# Density of states near the Fermi level and mean nearest-neighbour distance, computed for crystals of two elements

For 12 crystals of two elements, this entry gives density of states near the Fermi level and mean nearest-neighbour distance as obtained from HSE12s calculations in the unnamed code.

| crystal | DOS within 0.2 eV of the Fermi level (states/eV per atom) | mean nearest-neighbour distance (Å) |
|---|---|---|
| MoP2 (Cmc2_1) | 0.12 | 2.251 |
| NbS (NiAs type) | 0.53 | 2.502 |
| BaGe2 (CdI2 type) | 0.09 | 2.843 |
| Mo2C (P-31m) | 0.50 | 2.084 |
| CoMo (CsCl type) | 0.59 | 2.603 |
| W2C (P-31m) | 0.45 | 2.087 |
| Zr2Ni (I4/mcm) | 0.67 | 2.713 |
| WSi2 (I4/mmm) | 0.05 | 2.576 |
| TiNi3 (Cu3Au type) | 0.31 | 2.513 |
| Ti2N (I4_1/amd) | 0.29 | 2.025 |
| TiAl3 (Cu3Au type) | 0.49 | 2.795 |
| RuS2 (rutile) | 0.30 | 2.286 |

Between Ti2N, at 2.025 Å, and BaGe2, at 2.843 Å, lie all other mean nearest-neighbour distances of the table. The density of states near the Fermi level gives little guide to the mean nearest-neighbour distance here.